Calculated band gaps of crystals that contain aluminium

The band gaps of 8 crystals that contain aluminium were calculated with PBE+D3(BJ) in GPAW 26.7.0 and are listed below. All structures were first relaxed with PBEsol. The mean atomic mass is not a calculated result. It follows from the formula.

```
crystal              mean atomic mass (u)  band gap (eV)
GaAlAs2 (P3m1)                      61.64          0.799
Al2Ga2BiSb3 (Pmm2)                  95.96          0.183
GaAlN2 (P4/mmm)                     31.18          1.236
Al2SbAs (P-4m2)                     62.66          0.735
Al5GaAs6 (P3m1)                     54.51          1.359
GaAlSb2 (P3m1)                      85.06          0.240
GaAlP2 (P3m1)                       39.66          1.565
AlGa2InSbAs3 (Pmm2)                 78.47          0.000
```

The mean atomic mass tends to be lower where the band gap is larger. An exception: the band gap of Al2Ga2BiSb3 is larger than that of AlGa2InSbAs3 (0.183 eV against 0.000 eV), but its mean atomic mass is higher (95.96 u against 78.47 u). For the 4 crystals that contain antimony, the band gap averages 0.289 eV. For the remaining crystals it averages 1.240 eV.